## Distance to the site's neighbours and change in volume per atom across point defects in crystals that contain germanium

Using GPAW 26.7.0 with PBEsol, the distance to the site's neighbours and change in volume per atom were calculated for 17 point defects in crystals that contain germanium, and the results are collected below.

```
crystal    crystal structure                      defect  mean distance to neighbours (Å)  change in volume (%)
Ge4Te3S                   Pm                    16.7% Bi                             2.98                 0.725
Ta3SiGe5                  C2  Nb-doped, cell of 27 atoms                             2.76                 0.012
Ge                  P6_3/mmc                    3.12% In                             2.56                 1.145
Si5Ge3                    Pm                       5% As                             2.47                 0.288
MoSiGe                  I4mm   W-doped, cell of 27 atoms                             2.66                 0.091
Si3Ge4C                 P3m1  Sn-doped, cell of 32 atoms                             2.49                 1.835
Si3Ge4Sn               P-43m  Ga-doped, cell of 32 atoms                             2.46                 0.459
Ge3N4                  Fd-3m   C-doped, cell of 28 atoms                             1.99                 0.974
SiGeSn2O8               Immm                      25% Bi                             2.15                 3.608
Hf3Ge2                P4/mbm                    16.7% Zr                             2.79                 0.452
Si3Ge3Sn2               P3m1  Ga-doped, cell of 32 atoms                             2.41                -1.661
Ba2Ge                   Pnma  Sn-doped, cell of 24 atoms                             3.61                 1.591
Si2GeN4                 Imma   C-doped, cell of 28 atoms                             1.94                 1.090
Si5Ge2                  Imm2   C-doped, cell of 28 atoms                             1.99                -4.967
Si4Ge7Sn                P3m1   B-doped, cell of 36 atoms                             2.19                -2.539
Si4Ge3                  Imm2  As-doped, cell of 28 atoms                             2.44                 0.306
GeO2                    Pbcn                      25% Ag                             2.05                 6.407
```

The change in volume per atom ranges from -4.967 % for C-doped Si5Ge2 to 6.407 % for GeO2 with 25% Ag. Comparing change in volume per atom with distance to the site's neighbours across the table reveals no clear trend.